Scope: 13 antimony-doped crystals. Quantities: density of states near the Fermi level and substitution energy. Method: rev-vdW-DF2, run in CP2K.

| crystal | crystal structure | defect | DOS within 0.4 eV of the Fermi level (states/eV per atom) | substitution energy (eV) |
|---|---|---|---|---|
| GePb | zinc blende | Sb-doped, cell of 32 atoms | 0.2 | -0.131 |
| Pt3Se4S2 | P3m1 | Sb-doped, cell of 36 atoms | 0.2 | 0.518 |
| Pt2TeSeS2 | P3m1 | Sb-doped, cell of 24 atoms | 0.2 | 0.057 |
| TaSnSe4 | P-3m1 | Sb-doped, cell of 24 atoms | 0.2 | 1.292 |
| TaMoS4 | P-6m2 | Sb-doped, cell of 24 atoms | 0.3 | 2.647 |
| TiSn2Se5S | Cm | Sb-doped, cell of 27 atoms | 0.3 | 0.347 |
| TiSnSe2S2 | P2/m | Sb-doped, cell of 24 atoms | 0.3 | 0.309 |
| NbWTe4 | P-6m2 | Sb-doped, cell of 24 atoms | 0.3 | 2.457 |
| HfSnTe2S2 | Imma | Sb-doped, cell of 24 atoms | 0.4 | 1.118 |
| SrAl2InAs | P3m1 | Sb-doped, cell of 30 atoms | 0.4 | 0.427 |
| Pt3Pb | Cu3Au type | Sb-doped, cell of 32 atoms | 0.4 | -0.235 |
| PtTeS | P-3m1 | Sb-doped, cell of 24 atoms | 0.4 | 0.065 |
| TaWTe4 | P-6m2 | Sb-doped, cell of 24 atoms | 0.6 | 1.840 |

Of all entries, Sb-doped TaMoS4 has the highest substitution energy (2.647 eV). The lowest belongs to Sb-doped Pt3Pb (-0.235 eV). In this table, the substitution energy and the density of states near the Fermi level show no clear relation. Mean substitution energy: 1.926 eV for the 3 crystals that contain tantalum, 0.493 eV for the rest. Conventions: neutral defects, atoms exchanged with the pure elements.